In the table that follows, 15 crystals that contain cobalt are listed together with their degrees of spin polarisation near the Fermi level. These values were not measured but calculated, with PBEsol in FLEUR MaX-R8.1. The atomic positions and cells had been relaxed with PBE before the present calculations were made. The column with the mean atomic mass did not come from the calculations but from the formulas.

\begin{tabular}{lrrr}
\hline
crystal & structure & degree of spin polarisation (\%) & mean atomic mass (u) \\
\hline
FeCoNi & P3m1 & 70 & 57.82 \\
FeCoNi3Pt3 & P-4m2 & 68 & 109.51 \\
CoPt & P4/mmm & 65 & 127.01 \\
TlCo3N & Pm-3m & 41 & 79.04 \\
Co5Ir & Amm2 & 24 & 81.15 \\
CoNiO2 & R-3m & 99 & 37.41 \\
FeCoO3 & R-3 & 8 & 32.55 \\
Co3Cu5Ru2 & P-6m2 & 15 & 69.67 \\
Co2Ni3O5 & R-3m & 46 & 37.39 \\
Ti4Co5Ni & P4/mmm & 11 & 54.48 \\
AlCo2Ni & Pmmm & 71 & 50.89 \\
Fe5Co3Pt2 & P4/mmm & 57 & 84.62 \\
CoNi2Pd & F-43m & 77 & 70.68 \\
CoCuPt2 & Pmmm & 59 & 128.16 \\
CoAgW2 & Pmmm & 19 & 133.62 \\
\hline
\end{tabular}

No clear relation between the mean atomic mass and the degree of spin polarisation near the Fermi level appeared in this table.